Entries: 20 films that contain phosphorus. Columns: electron affinity and band gap, as calculated with PBE in Quantum ESPRESSO 7.5.

| crystal | crystal structure | film | electron affinity (eV) | band gap (eV) |
|---|---|---|---|---|
| BP(110) | – | 11 Å, P at the surface | 5.3 | 0.3 |
| LiZnP(110) | half-Heusler | 14.2 Å | 3.0 | 1.1 |
| In3AsP2(11-20) | P3m1 | 8.5 Å | 4.0 | 1.1 |
| Al2GaP3(11-20) | P3m1 | 3.9 Å | 3.8 | 2.1 |
| Al5Ga5As6P4(11-20) | – | 10 Å, P at the surface | 4.4 | 0.9 |
| Al2Ga3AsP4(11-20) | R3m | 3.9 Å | 3.7 | 2.0 |
| Al3Ga2AsP4(11-20) | R3m | 7.9 Å | 4.2 | 1.3 |
| Cd2Si2As3P(11-20) | – | 8 Å, P at the surface | 4.6 | 0.4 |
| Al2AsP(11-20) | P3m1 | 5.9 Å | 4.5 | 1.1 |
| SrZnPF(100) | – | 8 Å, Zn at the surface | 2.6 | 1.3 |
| Al4GaP5(100) | I-4 | 4.4 Å | 5.0 | 0.8 |
| Al2In3As4P(010) | Cm | 8.4 Å | 3.9 | 1.3 |
| Ga5As3P2(110) | – | 10 Å, P at the surface | 4.2 | 0.9 |
| Al5As3P2(11-20) | R3m | 6.0 Å | 5.1 | 0.4 |
| Ga3AsP2(11-20) | P3m1 | 5.9 Å | 4.8 | 0.5 |
| In5AsP4(100) | Imm2 | 6.4 Å | 4.5 | 0.7 |
| GaInAsP(11-20) | R3m | 12.4 Å | 4.1 | 0.9 |
| Al3B3PN5(11-20) | – | 9 Å, P at the surface | 3.6 | 1.7 |
| Ga6As5P(010) | Cm | 18.2 Å | 4.1 | 0.8 |
| B2PN(11-20) | P3m1 | 7.2 Å | 3.9 | 1.0 |

In most cases a larger electron affinity comes with a smaller band gap. The comparison between Al3Ga2AsP4(11-20) and B2PN(11-20) breaks the pattern. The electron affinity is 4.2 eV for Al3Ga2AsP4(11-20) and 3.9 eV for B2PN(11-20), but the band gap of Al3Ga2AsP4(11-20), 1.3 eV, is larger than the 1.0 eV found for B2PN(11-20).

The mean band gap is 1.3 eV among the 9 crystals that contain aluminium and 0.8 eV among the rest. The band gap is largest for Al2GaP3(11-20) and smallest for BP(110), at 2.1 eV and 0.3 eV.